For 8 sheets that contain sulfur, the following table gives the mean nearest-neighbour distance, electron affinity, minimum direct gap and in-plane Young's modulus as calculated with r2SCAN in VASP.

```
crystal,mean nearest-neighbour distance (Å),electron affinity (eV),minimum direct gap (eV),in-plane Young's modulus (N/m)
PbS,2.66,2.527,2.119,52.6
Tl2S,2.91,3.081,1.967,14.9
PbPS3,2.22,3.861,2.632,15.0
NbS2Cl2,2.33,3.952,1.962,57.0
NbS2Br2,2.39,3.998,1.910,49.5
NbS2I2,2.49,4.012,1.820,41.8
Ge2Sb2S5,2.68,4.776,0.815,146.0
In2Ge2S5,2.61,5.279,1.197,62.2
```

PbPS3 has the largest minimum direct gap in the table, 2.632 eV, and Ge2Sb2S5 has the smallest, 0.815 eV. Where the electron affinity is larger, the minimum direct gap is mostly smaller. The tendency does not hold for PbPS3 and PbS. With 3.861 eV against 2.527 eV, PbPS3 has the larger electron affinity, yet its minimum direct gap is larger: 2.632 eV against 2.119 eV.